Below are the band gap, mean nearest-neighbour distance and effective hole mass of 10 crystals of space group Fm-3m. They come from r2SCAN calculations in VASP. Mean atomic masses are taken from the formula alone.

| crystal | band gap (eV) | mean nearest-neighbour distance (Å) | hole mass (mₑ) | mean atomic mass (u) |
|---|---|---|---|---|
| Li8I7Cl | 4.44 | 2.91 | 0.7 | 61.2 |
| Rb2YAgCl6 | 4.25 | 2.85 | 0.9 | 58.0 |
| LiTl2SbI6 | 1.99 | 3.16 | 1.1 | 129.9 |
| Cs2AgSbCl6 | 1.62 | 2.88 | 0.4 | 70.8 |
| Ag2SeBr6 | 1.46 | 2.77 | 1.0 | 86.0 |
| CsTlCl3 | 1.25 | 2.91 | 0.6 | 88.7 |
| Ba6GeO8 | 1.07 | 2.36 | 1.2 | 68.3 |
| Ca6Sb2AsN | 0.97 | 2.69 | 0.2 | 57.3 |
| Cs2CuBiBr6 | 0.87 | 2.92 | 0.4 | 101.8 |
| CsTlBr3 | 0.58 | 3.08 | 0.5 | 115.4 |

Mean atomic mass and mean nearest-neighbour distance mostly rise together. A higher mean atomic mass usually comes with a larger mean nearest-neighbour distance. Compare Ag2SeBr6 with Li8I7Cl. The mean atomic mass of Ag2SeBr6 is higher, at 86.0 u against 61.2 u. But its mean nearest-neighbour distance is smaller, at 2.77 Å against 2.91 Å. For mean nearest-neighbour distance, LiTl2SbI6 stands at the top with 3.16 Å. Ba6GeO8 stands at the bottom with 2.36 Å.